### Electron affinity, minimum direct gap and ionisation energy across films that contain silicon, as calculated

The table below lists the electron affinity, minimum direct gap and ionisation energy of 11 films that contain silicon, all calculated with HSE06@PBE in GPAW. These calculations start from structures that had already been relaxed with PBEsol.

```
crystal         crystal structure                    film  electron affinity (eV)  minimum direct gap (eV)  ionisation energy (eV)
Li4SiGeO6(010)                 Cm                   4.7 Å                    1.47                    5.785                   7.227
Si5Ge(11-20)                 P3m1         7.8 Å, H-capped                    3.24                    1.852                   5.090
Si2GeN4(010)               P2_1/m                   6.0 Å                    4.10                    2.958                   7.054
SiGeSn2O8(100)               Cmm2                   9.6 Å                    5.79                    2.648                   8.341
Si5Sn(010)                   Imm2        11.9 Å, H-capped                    3.39                    1.234                   4.621
SiO2(100)                  rutile                  12.6 Å                    3.29                    6.679                   9.965
BaTlSiH(11-20)               P3m1                  11.3 Å                    3.15                    1.050                   3.958
ZnSiN2(11-20)                R-3m                   8.5 Å                    3.59                    2.602                   6.190
ZnSiS3(010)                    Cc                  22.2 Å                    3.93                    3.135                   6.678
Si2Te3O10(001)                  –  9 Å, Si at the surface                    2.69                    4.980                   7.620
Si3Ge(100)                   C2/m        19.0 Å, H-capped                    3.59                    1.475                   4.942
```

There is no obvious trend linking minimum direct gap to electron affinity among these crystals. The largest electron affinity in the table belongs to SiGeSn2O8(100), at 5.79 eV, and the smallest electron affinity to Li4SiGeO6(010), at 1.47 eV. SiGeSn2O8(100) and ZnSiN2(11-20) have nearly the same minimum direct gap, 2.648 eV and 2.602 eV, yet their electron affinities differ clearly: 5.79 eV against 3.59 eV.